**Table of change in volume per atom and maximum gap near the Fermi level for point defects in crystals that contain silicon**

Using Quantum ESPRESSO 7.5 with PBEsol, change in volume per atom and maximum gap near the Fermi level were calculated for 9 point defects in crystals that contain silicon. The table gives the results.

```
crystal    crystal structure                      defect  change in volume (%)  max. gap near the Fermi level (eV)
SiC                   P6_3mc                     6.25% B                -2.036                                1.98
SrCaSi                  Pnma                      25% As                -0.735                                0.34
Si3N4                  I-43d                     12.5% O                 1.458                                3.10
ZrSi3O8                   C2   N-doped, cell of 24 atoms                 1.968                                3.64
Sc2Si2O7                C2/m                    16.7% Pb                 2.619                                3.16
ZrHfSi2O8                 Cm                       25% V                 2.634                                2.02
ZnCdSiO4          I2_12_12_1   F-doped, cell of 28 atoms                 3.529                                1.87
Ca3SiO5                  R3m  Cl-doped, cell of 27 atoms                 5.611                                2.22
Si3GeO8                 Cmmm                    16.7% Sb                 8.970                                2.03
```

Between SrCaSi with 25% As (0.34 eV) and N-doped ZrSi3O8 (3.64 eV) lies the whole spread of maximum gap near the Fermi level in this table. Within this set, the change in volume per atom cannot be read off from the maximum gap near the Fermi level.